Computed c-axis product of resistivity and mean free path and lattice parameter a of crystals of space group P6_3/mmc that contain silicon

Each row of the table is one of 9 crystals of space group P6_3/mmc that contain silicon. The columns hold c-axis product of resistivity and mean free path and lattice parameter a, and these were computed in the unnamed plane-wave code with PBEsol.

```
crystal  c-axis product of resistivity and mean free path (×10⁻¹⁶ Ω m²)   a (Å)
SrZnSi                                                          116.740  4.2364
BaZnSi                                                           83.360  4.2988
LiLaSi                                                           72.116  4.4988
NaCuSi                                                           14.804  3.9317
LaRuSi                                                           14.410  4.0989
LaSiGe                                                           12.417  4.2541
CuAgSi                                                            8.554  4.1834
CdCuSi                                                            6.268  4.0490
Sc2Si                                                             5.608  4.6794
```

The largest c-axis product of resistivity and mean free path in this set belongs to SrZnSi, and the smallest c-axis product of resistivity and mean free path belongs to Sc2Si. Their values are 116.740 ×10⁻¹⁶ Ω m² and 5.608 ×10⁻¹⁶ Ω m². Put the c-axis product of resistivity and mean free path column next to the lattice parameter a column and no pattern appears. In this set there is no clear link between them. Of the crystals in the table, 3 contain copper. These have a mean c-axis product of resistivity and mean free path of 9.875 ×10⁻¹⁶ Ω m². The other crystals have a mean of 50.775 ×10⁻¹⁶ Ω m².